**Table of maximum atomic spin moment and gap between filled and empty levels for point defects in crystals that contain gallium**

The following data cover 15 point defects in crystals that contain gallium. For each, the table gives the maximum atomic spin moment and gap between filled and empty levels, calculated with r2SCAN in VASP.

| crystal | crystal structure | defect | max. spin moment of an atom (μB) | gap between filled and empty levels (eV) |
|---|---|---|---|---|
| ZnGa2S4 | I-4 | Sb-doped, cell of 35 atoms | 0.262 | 0.711 |
| Ga3AlN4 | P3m1 | Al vacancy, cell of 31 atoms | 0.567 | 0.603 |
| Al3GaO6 | Cm | Al vacancy (site 2 of 3), cell of 29 atoms | 0.712 | 0.570 |
| LiGaS2 | Pna2_1 | Li-on-S antisite (site 1 of 2), cell of 32 atoms | 0.195 | 0.567 |
| YGa2N3 | P3m1 | N interstitial, cell of 25 atoms | 0.430 | 0.535 |
| Al2Ga3InN6 | Cm | 16.7% Mn | 3.654 | 0.458 |
| AlGaInN3 | P3m1 | Al vacancy, cell of 23 atoms | 0.593 | 0.349 |
| GaAlP2 | R3m | Al-on-P antisite (next to 3 Ga and 1 P), cell of 28 atoms | 0.137 | 0.042 |
| AlGa2In3N6 | Cm | Cd-doped, cell of 36 atoms | 0.172 | 0.000 |
| GaInN2 | Cm | Ga vacancy (site 2 of 3), cell of 35 atoms | 0.553 | 0.000 |
| GaSb | zinc blende | 12.5% Ta | 1.189 | 0.000 |
| Sc2GaInO6 | R3 | Cd-doped, cell of 40 atoms | 0.116 | 0.000 |
| Ga2O3 | Ia-3 | Ga vacancy (site 2 of 2), cell of 39 atoms | 0.295 | 0.000 |
| CaGa2O4 | spinel | Na-doped, cell of 28 atoms | 0.188 | 0.000 |
| Ti2GaCuO6 | R3 | Mn-doped, cell of 40 atoms | 4.434 | 0.000 |

The maximum atomic spin moment ranges from 0.116 μB for Cd-doped Sc2GaInO6 to 4.434 μB for Mn-doped Ti2GaCuO6. Sorting the table by the maximum atomic spin moment leaves the gap between filled and empty levels without any clear pattern.